This memo covers 12 crystals of space group R3m. Their formation energy and volume per atom come from SevenNet-l3i5 calculations run in SevenNet and are given in the table that follows. The mean atomic mass is listed for reference only. It is taken from the formula and was not calculated.

```
crystal	mean atomic mass (u)	formation energy (eV/atom)	volume per atom (Å³)
Zn3Cu2O5	40.3	-1.006	12.13
ZrNbCN	52.5	-1.063	11.95
Ti2InN	56.1	-1.096	14.63
CoIrRu2Si8	56.5	-0.444	14.49
BeGeAs2	57.9	-0.152	20.40
AlIn4As5	86.1	-0.272	28.42
NiCu2Pt	95.2	0.032	12.98
InAlSb2	96.3	-0.132	33.16
NiCu2Ag3Bi2	115.9	0.165	18.56
Hf2Sn2Pb3C3	125.2	0.954	21.58
MgSnBi2	140.2	0.019	39.79
Bi3Sb5	154.5	-0.008	33.98
```

The table shows a positive tendency between mean atomic mass and formation energy. A higher mean atomic mass mostly comes with a higher formation energy. Bi3Sb5 and NiCu2Ag3Bi2 go against this tendency. The mean atomic mass of Bi3Sb5 (154.5 u) is higher than that of NiCu2Ag3Bi2 (115.9 u), yet its formation energy (-0.008 eV/atom) is lower than the formation energy of NiCu2Ag3Bi2 (0.165 eV/atom). The highest formation energy in the table belongs to Hf2Sn2Pb3C3, and the lowest formation energy belongs to Ti2InN.